This section collects density, elastic constant C44 and minimum optical phonon frequency for 14 crystals of space group P-3m1. All values are my own SevenNet-l3i5 results from SevenNet.

| crystal | density (g/cm³) | C44 (GPa) | min. optical phonon at Γ (cm⁻¹) |
|---|---|---|---|
| KTlCl2 | 3.8 | 8.3 | 25.7 |
| KTlI2 | 4.5 | 7.3 | 32.4 |
| Sr3MgNb2O9 | 5.1 | 58.3 | −70.5 |
| Lu2YF9 | 5.9 | 25.1 | 35.2 |
| Ba3Zr2SnO9 | 6.3 | 92.2 | 85.5 |
| Ti2NbN3 | 6.3 | 141.3 | 128.7 |
| Zr3Mo3Si2C4 | 6.8 | 122.3 | 61.3 |
| LiAuB2C2 | 6.9 | 4.3 | 22.7 |
| Zr2RuN3 | 7.6 | 23.2 | −153.5 |
| Ir2Si3 | 10.3 | 37.4 | 57.1 |
| TaMo2C2N | 10.5 | 0.2 | −227.7 |
| ZrWN2 | 11.0 | 102.9 | 76.3 |
| Hf3Zn2Au | 12.7 | 17.5 | −25.3 |
| TaW2N3 | 16.1 | 42.3 | −121.7 |

As a rule, a higher elastic constant C44 goes with a higher minimum optical phonon frequency in this table, with some exceptions. TaW2N3 and KTlI2 go against this: TaW2N3 has the higher elastic constant C44 of the two (42.3 GPa against 7.3 GPa), yet its minimum optical phonon frequency is lower (−121.7 cm⁻¹ against 32.4 cm⁻¹). Zr2RuN3 and LiAuB2C2 likewise go against the tendency. Although Zr2RuN3 has the higher elastic constant C44 of the two, at 23.2 GPa versus 4.3 GPa for LiAuB2C2, its minimum optical phonon frequency of −153.5 cm⁻¹ is lower than that of LiAuB2C2, which is 22.7 cm⁻¹. I find the largest value of elastic constant C44 for Ti2NbN3, 141.3 GPa, and the smallest for TaMo2C2N, 0.2 GPa.

A negative frequency in the table below is an imaginary one, and it shows that the structure is not stable in this arrangement.